# Crystals that contain oxygen: minimum direct gaps

For 15 crystals that contain oxygen I have computed the minimum direct gaps with HSE06, using VASP. The results are collected in the table below. The geometries come from an earlier relaxation with PBE. The column of mean atomic masses stands apart from the others: its values follow from the composition alone.

| crystal | minimum direct gap (eV) | mean atomic mass (u) |
|---|---|---|
| SiCO4 (P-6m2) | 7.41 | 17.35 |
| ScAlO3 (R3c) | 6.75 | 23.99 |
| La3LuO6 (R-3) | 5.44 | 68.77 |
| Ba2ZrSnO6 (Fm-3m) | 5.41 | 58.06 |
| LiTi2AlO6 (Pmm2) | 4.82 | 22.57 |
| HfSO (P2_13) | 4.73 | 75.52 |
| Sr2ZnWO6 (P2_1/c) | 4.71 | 52.05 |
| ZrHfTi2O8 (P422) | 4.67 | 41.12 |
| LaTiSbO6 (P312) | 4.61 | 44.95 |
| Zr2HfTiO8 (Cm) | 4.59 | 44.73 |
| NaZrTiBiO6 (Cm) | 4.39 | 46.71 |
| Sc2GaInO6 (P-3m1) | 3.50 | 37.04 |
| Hf2GeSnO8 (Immm) | 3.46 | 56.36 |
| HfSO (half-Heusler) | 2.30 | 75.52 |
| NbSi2BiO8 (I-4m2) | 2.11 | 40.50 |

For these crystals, mean atomic mass and minimum direct gap seem to vary independently of one another. No crystal in the table exceeds SiCO4 in minimum direct gap (7.41 eV), and none falls below NbSi2BiO8 (2.11 eV).